Table of defect formation energy and outward shift of the neighbours for point defects in crystals that contain copper

Here are 7 point defects in crystals that contain copper. The columns show defect formation energy and outward shift of the neighbours. These are calculated values. The method is SevenNet-0, and the program is SevenNet.

| crystal | crystal structure | defect | defect formation energy (eV) | mean outward shift of neighbours (Å) |
|---|---|---|---|---|
| CeCu2Si2 | I4/mmm | Cu-on-Ce antisite, cell of 25 atoms | 3.8 | -0.02 |
| Al6CuPt | P4/mmm | Cu-on-Al antisite (site 1 of 3), cell of 32 atoms | 0.2 | -0.03 |
| Al4CuAu | I422 | Al-on-Cu antisite, cell of 24 atoms | 0.6 | 0.10 |
| CuPt | R-3m | Cu-on-Pt antisite, cell of 32 atoms | -0.1 | -0.05 |
| LaCuO2 | R-3m | La vacancy, cell of 31 atoms | 10.4 | 0.34 |
| GaCuO2 | P6_3/mmc | Ga-on-Cu antisite, cell of 32 atoms | -0.2 | -0.03 |
| Cu2O | Cmme | Cu vacancy (site 2 of 2), +2.4% biaxial strain in the (110) plane, cell of 23 atoms | -0.3 | -0.06 |

Compare the defect formation energy with the outward shift of the neighbours. Crystals with a higher defect formation energy mostly have a larger outward shift of the neighbours too. This is a tendency, not a rule. Not every pair fits. The Cu-on-Ce antisite in CeCu2Si2 has the higher defect formation energy, 3.8 eV compared with 0.6 eV for the Al-on-Cu antisite in Al4CuAu. Its outward shift of the neighbours, -0.02 Å, is smaller than the 0.10 Å of the Al-on-Cu antisite in Al4CuAu. The La vacancy in LaCuO2 has the highest defect formation energy in the table, at 10.4 eV. The Cu vacancy in Cu2O has the lowest, at -0.3 eV. All defects here carry no charge. Atoms are exchanged with the pure elements.